### Calculated formation energy, effective hole mass, minimum direct gap and mean nearest-neighbour distance for crystals of four elements

Calculated formation energy, effective hole mass, minimum direct gap and mean nearest-neighbour distance of 12 crystals of four elements (PBE, VASP).

| crystal | structure | formation energy (eV/atom) | hole mass (mₑ) | minimum direct gap (eV) | mean nearest-neighbour distance (Å) |
|---|---|---|---|---|---|
| Cs4RbBr2F3 | P4/mmm | -2.186 | 1.48 | 4.13 | 3.3685 |
| LaLuTl2S4 | C2/m | -1.493 | 0.41 | 1.77 | 2.8364 |
| MgCd3SeS3 | R3m | -0.816 | 0.38 | 0.97 | 2.5451 |
| Al2Ga5As5P2 | R3m | -0.406 | 0.14 | 0.67 | 2.4405 |
| RbTlBi2O4 | C2 | -1.155 | 1.61 | 2.08 | 2.2847 |
| Pb4BiSb3O14 | R-3m | -0.935 | 4.38 | 1.30 | 2.2379 |
| LaLu2SbO6 | R32 | -2.892 | 2.15 | 1.07 | 2.2034 |
| SrCaHf2O6 | Cmmm | -3.368 | 1.26 | 3.79 | 2.1771 |
| Sr2HfTiO6 | P4/m | -3.261 | 1.27 | 2.69 | 2.1324 |
| HfTi2Ge3O9 | P4/mmm | -2.048 | 1.59 | 1.55 | 2.0992 |
| MgCd2SnO4 | Pmm2 | -1.435 | 2.68 | 1.73 | 2.0928 |
| SiGe2SnO8 | P3 | -1.806 | 2.83 | 3.02 | 1.7146 |

Where the minimum direct gap is larger, the formation energy is mostly lower. The trend does not hold for RbTlBi2O4 and LaLu2SbO6. RbTlBi2O4 has the larger minimum direct gap, 2.08 eV against 1.07 eV, but its formation energy is higher, -1.155 eV/atom against -2.892 eV/atom. The minimum direct gap ranges from 0.67 eV for Al2Ga5As5P2 to 4.13 eV for Cs4RbBr2F3.